Listed below are 10 crystals of space group P3m1. For each, the volume per atom and density were calculated with MACE-MPA-0, using MACE.

\begin{tabular}{lrr}
\hline
crystal & volume per atom (Å³) & density (g/cm³) \\
\hline
Al2BSb3 & 26.10 & 4.561 \\
AlCu & 13.82 & 5.439 \\
In3BN4 & 13.72 & 6.221 \\
ZrCrCN & 10.57 & 6.645 \\
VMoN2 & 9.46 & 7.678 \\
TaNbMoC3 & 11.07 & 10.147 \\
HfMoN2 & 11.17 & 11.236 \\
HfTaMoC3 & 11.31 & 12.021 \\
FeNiPt & 13.24 & 12.945 \\
Al3CoPt4 & 14.62 & 13.069 \\
\hline
\end{tabular}

The volume per atom ranges from 9.46 Å³ for VMoN2 to 26.10 Å³ for Al2BSb3. These data show no clear dependence of the volume per atom on the density. Density equals mean atomic mass over volume per atom. In units of u and Å³, this quotient times 1.6605 is the density in g/cm³. A mean volume per atom of 18.18 Å³ holds for the 3 crystals that contain aluminium. The remaining crystals give a mean of 11.51 Å³.